The table lists outward shift of the neighbours and defect formation energy for 10 point defects in crystals that contain titanium. All values were calculated with SevenNet-0 in SevenNet.

| crystal | crystal structure | defect | mean outward shift of neighbours (Å) | defect formation energy (eV) |
|---|---|---|---|---|
| Ba2ZrTiO6 | Amm2 | Zr-on-Ba antisite, cell of 30 atoms | -0.050 | 2.5 |
| Ti2TaN3 | P-3m1 | N vacancy (site 3 of 3), cell of 47 atoms | -0.013 | 1.9 |
| Sr2TiNbO6 | P4/mmm | O vacancy (next to 1 Nb and 1 Ti), cell of 29 atoms | 0.000 | 5.6 |
| TiPd3 | Cu3Au type | Ti-on-Pd antisite, cell of 32 atoms | 0.006 | -0.9 |
| ZrHfTi2Si8 | Pm | Si vacancy (site 8 of 8), cell of 23 atoms | 0.016 | 1.3 |
| TiGa3 | Cu3Au type | Ga-on-Ti antisite, cell of 32 atoms | 0.018 | 0.8 |
| ZrTiN2 | P4/mmm | Zr vacancy, +1.5% biaxial strain in the (001) plane, cell of 31 atoms | 0.025 | 3.5 |
| TiAlRu2 | Heusler | Ti-on-Ru antisite, cell of 32 atoms | 0.097 | 0.7 |
| HfTiO4 | C2/m | O vacancy (site 2 of 4), cell of 35 atoms | 0.101 | 5.4 |
| Hf3TiO8 | I-42m | Hf vacancy (8-fold site), cell of 23 atoms | 0.220 | 16.0 |

Sorting by defect formation energy gives no clear order in the outward shift of the neighbours. Split the table by whether the crystals contain hafnium. The 3 that do have a mean outward shift of the neighbours of 0.112 Å. The others have a mean of 0.012 Å.

Conditions: neutral defects, with atoms exchanged with the pure elements.